Formation energy and volume per atom of 12 crystals that contain zinc, from optB88-vdW calculations in SIESTA.

| crystal | structure | formation energy (eV/atom) | volume per atom (Å³) |
|---|---|---|---|
| TiZn2GeO6 | R3 | -2.2181 | 10.2 |
| ZnCu2O3 | Pmmn | -1.0026 | 10.4 |
| TiZnO3 | R-3 | -2.7713 | 10.6 |
| MgZnHF3 | Cmcm | -2.5504 | 11.0 |
| Zn2SnO4 | Cmmm | -1.6561 | 12.3 |
| MnZnO2 | Pmc2_1 | -1.6324 | 12.9 |
| ZnAg | CsCl type | -0.0405 | 15.9 |
| ZrZn | CsCl type | -0.2764 | 18.3 |
| Zn2SeS | Ima2 | -0.8868 | 21.5 |
| ZnSn2Se3 | I4/mmm | -0.4867 | 26.0 |
| Na6ZnSb2 | C2/m | -0.3161 | 28.2 |
| Zn2Cd3HgTe6 | P3m1 | -0.3220 | 34.2 |

Formation energy ranges from -2.7713 eV/atom for TiZnO3 to -0.0405 eV/atom for ZnAg. Mostly, a crystal with a higher formation energy also has a larger volume per atom. ZnAg and ZnSn2Se3 go against this. ZnAg has the higher formation energy (-0.0405 eV/atom against -0.4867 eV/atom) but a smaller volume per atom (15.9 Å³ against 26.0 Å³). 5 crystals contain oxygen. Their mean formation energy is -1.8561 eV/atom, that of the others -0.6970 eV/atom.

Whether each of these crystals can be made is not shown by such calculations, and some are known only on paper.